# Calculated minimum direct gap and ionisation energy for films that contain oxygen

Calculations with LDA in SIESTA were carried out for 7 films that contain oxygen, and the resulting minimum direct gap and ionisation energy are collected in the table. Structural relaxation was done separately with r2SCAN, and the relaxed structures were used as input.

| crystal | crystal structure | film | minimum direct gap (eV) | ionisation energy (eV) |
|---|---|---|---|---|
| ScInCu2O4(11-20) | P-3m1 | 6.5 Å | 0.72 | 4.94 |
| SrBi2O6(11-20) | P-31m | 5.6 Å | 0.79 | 7.16 |
| Zn2SiO4(010) | Pbam | 4.7 Å | 1.96 | 5.21 |
| Ga2O3(100) | C2/m | 11.9 Å | 2.09 | 7.30 |
| Ge2N2O(110) | Cmc2_1 | 19.7 Å | 2.28 | 6.73 |
| KTcO4(001) | I4_1/a | 12.6 Å | 3.35 | 7.69 |
| SiO2(100) | rutile | 8.4 Å | 4.66 | 8.84 |

Minimum direct gap and ionisation energy follow each other loosely: the crystals with a larger minimum direct gap are mostly those with a higher ionisation energy. An exception is found for Zn2SiO4(010) and SrBi2O6(11-20): Zn2SiO4(010) has the larger minimum direct gap of the two (1.96 eV against 0.79 eV), yet its ionisation energy is lower (5.21 eV against 7.16 eV). Of all entries, SiO2(100) has the largest minimum direct gap, at 4.66 eV, while ScInCu2O4(11-20) has the smallest minimum direct gap, at 0.72 eV.